# Films with (010) faces: mean nearest-neighbour distance and surface energy from calculation

Using MACE at the MACE-MPA-0 level, the mean nearest-neighbour distance and surface energy were worked out for 9 films with (010) faces, as the table shows.

| crystal | crystal structure | film | mean nearest-neighbour distance (Å) | surface energy (J/m²) |
|---|---|---|---|---|
| SnO2(010) | Pbca | 9.7 Å | 2.031 | 1.187 |
| FeCoNi(010) | Imm2 | 5.3 Å | 2.470 | 2.400 |
| VBiN2F2(010) | Cmmm | 11.3 Å | 1.994 | 0.114 |
| FeCo(010) | P2_1/m | 16.0 Å | 2.414 | 2.437 |
| HgPd2Pt(010) | C2/m | 4.4 Å | 2.738 | 1.263 |
| TaNbAsP(010) | Imm2 | 8.5 Å | 2.527 | 2.157 |
| FeNiB2(010) | P2_1/m | 6.0 Å | 1.916 | 2.524 |
| YNiC2(010) | Amm2 | 9.0 Å | 1.805 | 2.119 |
| ScIn2Cu3O6(010) | C2/m | 4.9 Å | 1.904 | 0.917 |

No clear link between the mean nearest-neighbour distance and the surface energy emerged from these values. Among the 3 crystals that contain iron, the surface energy averaged 2.454 J/m², against 1.293 J/m² among the rest. Although the mean nearest-neighbour distance of FeNiB2(010) (1.916 Å) was close to that of ScIn2Cu3O6(010) (1.904 Å), their surface energies differed markedly, at 2.524 J/m² and 0.917 J/m².